The following 6 crystals that contain oxygen were calculated with PET-MAD-S 1.6+D3(BJ) in UPET, and the table reports their elastic constant C12, volume per atom and elastic constant C11.

```
crystal                    C12 (GPa)  volume per atom (Å³)  C11 (GPa)
TaAgO3 (Fd-3m)                  94.1                13.984     198.22
LuYV2O8 (I-4m2)                 53.4                12.928     251.72
HfSnO4 (P-42_1m)               183.9                12.242     277.46
PbTiO3 (cubic perovskite)      117.5                12.056     305.05
SrTiO3 (cubic perovskite)       98.1                11.799     341.71
WMoO4 (P-6m2)                  126.4                11.602     485.22
```

The crystal ranked first by volume per atom is ranked last by elastic constant C11, and this reversal holds for every entry. Of all entries, TaAgO3 shows the largest volume per atom (13.984 Å³). At the other end stands WMoO4, with 11.602 Å³.